Calculated mean nearest-neighbour distance and work function for films that contain silicon

The values in the table are computed ones: the mean nearest-neighbour distance and work function of 10 films that contain silicon, from PBEsol runs in GPAW 26.7.0.

| crystal | crystal structure | film | mean nearest-neighbour distance (Å) | work function (eV) |
|---|---|---|---|---|
| Pt4Si3Ge(100) | – | 11 Å, Ge at the surface | 2.4293 | 4.823 |
| Ta3Si2Ge4(001) | C222 | 6.7 Å | 2.6296 | 4.294 |
| Sr2Ca3Si5(001) | – | 10 Å, Sr at the surface | 2.7359 | 2.849 |
| TiSi(010) | Cmmm | 8.2 Å | 2.6252 | 3.655 |
| Zr2TiWSi4(100) | – | 7 Å, W at the surface | 2.4868 | 4.101 |
| NbGaSi2(001) | P2_1 | 10.0 Å | 2.5103 | 4.414 |
| Co2SiGe(001) | P2_1 | 9.0 Å | 2.2794 | 4.594 |
| ScCo2Si2(100) | I4/mmm | 7.5 Å | 2.3348 | 4.533 |
| TaSiC2(11-20) | P6_3mc | 4.8 Å | 1.8792 | 4.263 |
| BaAlSi(11-20) | P-6m2 | 10.7 Å | 2.7947 | 3.269 |

There is a tendency in the table: a larger work function mostly comes with a smaller mean nearest-neighbour distance. An example that breaks the trend is Pt4Si3Ge(100), which has a larger work function than TaSiC2(11-20) (4.823 eV and 4.263 eV) but a mean nearest-neighbour distance that is larger (2.4293 Å and 1.8792 Å). The work function of Ta3Si2Ge4(001) (4.294 eV) is very close to that of TaSiC2(11-20) (4.263 eV), while the mean nearest-neighbour distance is clearly different: 2.6296 Å for Ta3Si2Ge4(001) and 1.8792 Å for TaSiC2(11-20).